### A table of lattice parameter a, maximum zone-centre phonon frequency without LO shift and minimum optical phonon frequency for crystals of space group P3m1 that contain selenium

For this part of the report we calculated the lattice parameter a, maximum zone-centre phonon frequency without LO shift and minimum optical phonon frequency of 7 crystals of space group P3m1 that contain selenium using AM05 in SIESTA, and the results are collected in the table.

```
crystal      a (Å)  max. phonon at Γ, no LO shift (cm⁻¹)  min. optical phonon at Γ (cm⁻¹)
Zn6Se5S       3.97                                   339                            33.53
Hg4Se3S       4.34                                   258                            19.38
ZnCd3Te2Se2   4.40                                   199                            23.32
Cd2TeSe       4.45                                   178                            31.34
MgCd3Te2Se2   4.47                                   249                            25.45
Hg2TeSe       4.54                                   162                            16.66
Pb2TeSe       5.34                                   120                            28.93
```

When we compare the lattice parameter a with the maximum zone-centre phonon frequency without LO shift, we see that a larger lattice parameter a usually comes with a lower maximum zone-centre phonon frequency without LO shift. One case that goes against this is MgCd3Te2Se2 compared with ZnCd3Te2Se2. With a lattice parameter a of 4.47 Å against 4.40 Å, MgCd3Te2Se2 has the larger lattice parameter a, but its maximum zone-centre phonon frequency without LO shift of 249 cm⁻¹ is higher than the 199 cm⁻¹ of ZnCd3Te2Se2. Looking at the lattice parameter a, the two ends are Pb2TeSe (5.34 Å) and Zn6Se5S (3.97 Å).